The following table holds calculated ionisation energy, minimum direct gap and electron affinity for 6 films with (100) faces. We run all calculations with revPBE in SIESTA.

```
crystal        crystal structure             film  ionisation energy (eV)  minimum direct gap (eV)  electron affinity (eV)
HfO2(100)               P4_2/nmc            9.0 Å                   4.812                      3.4                    1.62
TiO2(100)                   C2/m           11.7 Å                   7.276                      2.9                    4.52
CdBiS2Br(100)               C2/m           13.2 Å                   4.883                      0.9                    4.06
Si3Sn(100)                  Pmma  7.9 Å, H-capped                   4.643                      1.1                    3.58
YTaO4(100)                 I-4m2            6.0 Å                   5.235                      2.0                    3.55
Nb2O5(100)                  C2/m           19.4 Å                   5.525                      1.7                    4.27
```

Crystals with a larger electron affinity mostly have a higher ionisation energy as well. The tendency does not hold for CdBiS2Br(100) and YTaO4(100). With 4.06 eV against 3.55 eV, CdBiS2Br(100) has the larger electron affinity, yet its ionisation energy (4.883 eV) is lower than that of YTaO4(100) (5.235 eV). The table places TiO2(100) at one end of the ionisation energy range, with 7.276 eV, and Si3Sn(100) at the other, with 4.643 eV.